The table collects PET-OMAD-S results from UPET for the elastic constant C33, elastic constant C13, Poisson's ratio and maximum zone-centre phonon frequency without LO shift of 9 crystals of three elements.

| crystal | structure | C33 (GPa) | C13 (GPa) | Poisson's ratio | max. phonon at Γ, no LO shift (cm⁻¹) |
|---|---|---|---|---|---|
| InAuTe2 | R3m | 64.32 | 27 | 0.3828 | 177.00 |
| Hg4Te3Se | R3m | 68.00 | 30 | 0.3781 | 159.76 |
| ZnSnP2 | I-42d | 103.14 | 55 | 0.2810 | 346.12 |
| SrHgO2 | R-3m | 187.77 | 49 | 0.3803 | 645.73 |
| Cu2AgIr | P3m1 | 275.32 | 108 | 0.3445 | 244.62 |
| HfSi5C6 | R3 | 346.11 | 93 | 0.2404 | 847.46 |
| TaSiC2 | R3m | 387.32 | 129 | 0.3112 | 752.80 |
| WGeC2 | P3m1 | 387.52 | 133 | 0.3475 | 674.76 |
| Hf2TaC3 | I4/mmm | 592.71 | 89 | 0.2244 | 667.23 |

The elastic constant C33 mostly decreases as the Poisson's ratio increases: a higher Poisson's ratio usually comes with a lower elastic constant C33. WGeC2 departs from this trend: its Poisson's ratio is higher than that of ZnSnP2 (0.3475 against 0.2810), yet its elastic constant C33 is higher (387.52 GPa against 103.14 GPa). With 0.3828, InAuTe2 tops the table in Poisson's ratio, and Hf2TaC3 comes last with 0.2244.